For 13 copper-doped crystals, the substitution energy, change in volume per atom and density of states near the Fermi level given here were obtained from calculations with PBEsol, performed in the unnamed code.

\begin{tabular}{lrrrrr}
\hline
crystal & crystal structure & defect & substitution energy (eV) & change in volume (\%) & DOS within 0.4 eV of the Fermi level (states/eV per atom) \\
\hline
In2Ag & I4/mcm & Cu-doped, cell of 24 atoms & 0.2 & -1.47 & 0.375 \\
AgAu3 & Cu3Au type & Cu-doped, cell of 32 atoms & 0.1 & -0.85 & 0.290 \\
Pd2Si & P-62m & Cu-doped, cell of 27 atoms & 0.9 & -0.74 & 0.183 \\
MnZnS2 & P4/mmm & Cu-doped, cell of 32 atoms & 0.3 & -0.62 & 0.309 \\
PdPtSi2 & Pmc2\_1 & Cu-doped, cell of 32 atoms & 1.5 & -0.60 & 0.266 \\
Nb3Pt & Pm-3n & Cu-doped, cell of 32 atoms & 1.8 & -0.44 & 1.056 \\
Fe2Co3Ni3 & P-4m2 & Cu-doped, cell of 32 atoms & 0.6 & 0.00 & 0.975 \\
FeCoB & Fmmm & Cu-doped, cell of 36 atoms & 0.9 & 0.17 & 0.867 \\
LiFeP & P4/nmm & Cu-doped, cell of 24 atoms & 0.9 & 0.36 & 0.396 \\
ZrNi2Si2 & I4/mmm & Cu-doped, cell of 25 atoms & 0.7 & 0.41 & 0.548 \\
AlCo & CsCl type & Cu-doped, cell of 32 atoms & 1.1 & 0.92 & 0.515 \\
CrMo3N4 & P-6m2 & Cu-doped, cell of 32 atoms & 2.8 & 1.08 & 0.479 \\
NiSi2 & fluorite & Cu-doped, cell of 24 atoms & 1.9 & 1.61 & 0.304 \\
\hline
\end{tabular}

The substitution energy and the change in volume per atom vary largely in the same direction: a higher substitution energy usually coincides with a larger change in volume per atom. One deviation concerns Cu-doped PdPtSi2 and Cu-doped ZrNi2Si2. The substitution energy is higher for Cu-doped PdPtSi2, at 1.5 eV against 0.7 eV, but the change in volume per atom of Cu-doped PdPtSi2, −0.60 %, is smaller than that of Cu-doped ZrNi2Si2, 0.41 %. Another exception concerns Cu-doped Pd2Si, whose substitution energy of 0.9 eV is higher than the 0.6 eV of Cu-doped Fe2Co3Ni3, while its change in volume per atom of −0.74 % is nonetheless smaller than the 0.00 % of Cu-doped Fe2Co3Ni3. The substitution energy ranges from 0.1 eV for Cu-doped AgAu3 to 2.8 eV for Cu-doped CrMo3N4.

The defects are treated as neutral, and their energies refer to the exchange of atoms with the pure elements.